### Calculated minimum direct gap, volume per atom and effective electron mass of crystals of space group P-4m2

Calculations with r2SCAN+rVV10 in VASP 6.6.1 provide the minimum direct gap, volume per atom and effective electron mass of the 7 crystals of space group P-4m2 gathered in the table below.

| crystal | minimum direct gap (eV) | volume per atom (Å³) | electron mass (mₑ) |
|---|---|---|---|
| Zr3HfSe8 | 0.68 | 23.783 | 0.5 |
| ZrHf3O8 | 4.95 | 10.919 | 1.0 |
| Zr3HfO8 | 4.68 | 11.119 | 0.9 |
| HgPbS2 | 1.20 | 30.244 | 0.3 |
| Cd2SeS | 1.19 | 26.842 | 0.1 |
| Zr3HfS8 | 1.17 | 20.482 | 0.2 |
| SiSnC2 | 2.34 | 12.880 | 0.3 |

Comparing the volume per atom with the effective electron mass, one finds that a larger volume per atom goes with a smaller effective electron mass in most of the table. A departure from this tendency is seen for Zr3HfSe8 and SiSnC2. Of the two, Zr3HfSe8 has the larger volume per atom, 23.783 Å³ compared with 12.880 Å³, whereas its effective electron mass, 0.5 mₑ, is larger than the 0.3 mₑ of SiSnC2. The series Zr3HfO8 11.119 Å³, Zr3HfS8 20.482 Å³, Zr3HfSe8 23.783 Å³ differs only in one element, taken from successively lower rows of the same group, and the volume per atom grows at every step.